### Debye temperature and Poisson's ratio calculated for crystals that contain strontium

The table contains 10 crystals that contain strontium together with their Debye temperature and Poisson's ratio, which were calculated with r2SCAN+D3(BJ) in VASP.

```
crystal                    elastic Debye temperature (K)  Poisson's ratio
SrCaH4 (P4/mmm)                                    463.6            0.212
SrH2 (fluorite)                                    387.1            0.213
Sr4SeS3 (Pm-3m)                                    325.3            0.227
Sr4Se3S (Pm-3m)                                    290.9            0.227
SrS (rock salt)                                    345.5            0.227
SrSe (rock salt)                                   275.8            0.228
SrO (rock salt)                                    449.2            0.235
SrTe (rock salt)                                   217.6            0.236
Sr2Si (antifluorite)                               254.3            0.244
SrSnO3 (cubic perovskite)                          568.0            0.248
```

SrSnO3 came out with the highest Poisson's ratio, 0.248, and SrCaH4 with the lowest Poisson's ratio, 0.212. The Debye temperature and the Poisson's ratio did not appear to be related in any clear way. Going down the group in the series SrO 0.235, SrS 0.227, SrSe 0.228, SrTe 0.236, the Poisson's ratio neither rose nor fell all the way.